**Table of basal-plane Drude plasma energy and mean nearest-neighbour distance for crystals of space group I4/mmm**

For 10 crystals of space group I4/mmm, the table gives the basal-plane Drude plasma energy and mean nearest-neighbour distance as calculated with PBE in VASP.

```
crystal   basal-plane Drude plasma energy (eV)  mean nearest-neighbour distance (Å)
HfNb2N3                                   9.11                               2.1879
CoNi2Cu2                                  5.57                               2.4802
LuAu2                                     5.08                               2.9657
TiTaAl2                                   4.82                               2.8281
LaCu2Si2                                  4.80                               2.5857
YAg2P2                                    4.27                               2.6311
LaNi2Si2                                  4.13                               2.5179
LaNi2Sn2                                  4.07                               2.7173
LaNi2Ge2                                  4.05                               2.5695
LaFe2Ge2                                  2.44                               2.5301
```

Across the table, mean nearest-neighbour distance and basal-plane Drude plasma energy vary without a clear pattern between them. The steps down the group in LaNi2Si2 4.13 eV, LaNi2Ge2 4.05 eV, LaNi2Sn2 4.07 eV do not move the basal-plane Drude plasma energy in one direction throughout.